**A table of elastic constant C11, Young's modulus and elastic constant C33 for crystals that contain cadmium**

Here are the elastic constant C11, Young's modulus and elastic constant C33 I calculated for 13 crystals that contain cadmium, using rev-vdW-DF2 as implemented in CP2K 2026.2.

```
crystal            C11 (GPa)  Young's modulus (GPa)  C33 (GPa)
Cd2SeS (P-4m2)          75.9                   39.6       61.9
Cd5Te4Se (I4/mmm)       79.8                   58.6       89.2
CdCl2 (R-3m)            53.2                   27.1       22.8
ZnCd3Se3S (R3m)         78.2                   43.8       82.2
ZnCd3Te4 (P3m1)         57.6                   37.1       70.2
CdBr2 (R-3m)            47.4                   25.3       23.7
TaCdSe2 (P-6m2)        115.3                   50.2       70.6
CdBi4Te7 (P-3m1)        65.9                   45.1       39.6
CdHgS2 (P3m1)           74.3                   38.5       87.0
CdI2 (R-3m)             41.1                   22.2       20.4
Cd2TeSe (P4/mmm)        86.0                   64.2      100.9
Cd2Bi2Se5 (P-3m1)       86.2                   58.8       52.1
Cd2TeS (P4/mmm)         93.2                   72.0      110.3
```

- The highest elastic constant C33 belongs to Cd2TeS and the lowest elastic constant C33 belongs to CdI2, with values of 110.3 GPa and 20.4 GPa.
- The elastic constant C33 and the Young's modulus broadly go together here, so that a higher elastic constant C33 usually comes with a higher Young's modulus.
- An example that does not follow the pattern is CdHgS2, whose elastic constant C33 of 87.0 GPa exceeds the 52.1 GPa of Cd2Bi2Se5, while the Young's modulus of CdHgS2 (38.5 GPa) is lower than that of Cd2Bi2Se5 (58.8 GPa).
- Stepping down the group for the one element that changes does not move the elastic constant C33 consistently either way, as the series CdCl2 22.8 GPa, CdBr2 23.7 GPa, CdI2 20.4 GPa shows.